This screening covered 12 crystals of space group I-4m2. Their band gap, effective hole mass, mean nearest-neighbour distance and density were computed with PBEsol in VASP and are collected in the table.

```
crystal      band gap (eV)  hole mass (mₑ)  mean nearest-neighbour distance (Å)  density (g/cm³)
HfTiO4               2.252           2.463                                1.978             6.40
VInSi2O8             1.133           2.125                                1.703             4.77
Ga3B2N5              2.926           0.515                                1.755             5.60
Zn2PbSeS2            1.009           0.387                                2.446             5.39
MgZn2Te2Se           1.352           0.259                                2.581             4.89
Al3Ga2In2P7          1.463           0.255                                2.393             3.65
B3SbP2               0.371           0.254                                2.025             4.44
AlIn2N3              0.478           0.185                                2.037             6.06
Ga5SbP4              0.679           0.175                                2.394             4.57
Cd5Se4S              0.547           0.157                                2.607             5.49
Al3Ga2SbAs4          0.840           0.154                                2.486             4.43
Al3Ga2As4N           0.398           0.133                                2.307             4.55
```

Where the effective hole mass is larger, the band gap is usually larger too. The rule does not hold for every pair. Although B3SbP2 has the larger effective hole mass (0.254 mₑ, compared with 0.154 mₑ for Al3Ga2SbAs4), its band gap of 0.371 eV is smaller than the 0.840 eV of Al3Ga2SbAs4.